We used VASP 6.6.1 with PBEsol to calculate the outward shift of the neighbours and gap between filled and empty levels of 11 point defects in crystals that contain oxygen. The table shows the values.

| crystal | crystal structure | defect | mean outward shift of neighbours (Å) | gap between filled and empty levels (eV) |
|---|---|---|---|---|
| Hf3GeO8 | P-4m2 | Ge-on-Hf antisite (site 1 of 2), cell of 24 atoms | -0.17 | 4.5 |
| WO3 | ReO3 type | W vacancy, cell of 31 atoms | 0.02 | 0.0 |
| ScInO3 | R3m | Sc vacancy, cell of 34 atoms | 0.10 | 0.0 |
| ZrHfTi2O8 | I-4m2 | Hf-on-Ti antisite (site 2 of 2), cell of 36 atoms | 0.10 | 3.6 |
| ZrHfO4 | P2_1 | Zr-on-Hf antisite, cell of 24 atoms | 0.01 | 4.0 |
| ZnGa4CdO8 | F-43m | O vacancy (next to 1 Cd and 3 Ga), cell of 27 atoms | -0.13 | 0.9 |
| TiSnPb2O6 | I4mm | O vacancy (site 2 of 3), cell of 29 atoms | 0.22 | 1.7 |
| ZnO | rock salt | O vacancy, cell of 31 atoms | -0.07 | 1.3 |
| CdO | rock salt | O vacancy, cell of 31 atoms | -0.02 | 0.3 |
| YAlO3 | R32 | Y-on-Al antisite, cell of 40 atoms | 0.20 | 4.2 |
| BaTiO3 | cubic perovskite | O vacancy, cell of 34 atoms | 0.23 | 0.0 |

Of all entries, the O vacancy in BaTiO3 has the largest outward shift of the neighbours (0.23 Å). The Ge-on-Hf antisite in Hf3GeO8 has the smallest (-0.17 Å). The gap between filled and empty levels and the outward shift of the neighbours show no clear relation in this table. The mean outward shift of the neighbours is 0.18 Å over the 3 crystals that contain titanium and -0.01 Å over the remaining ones.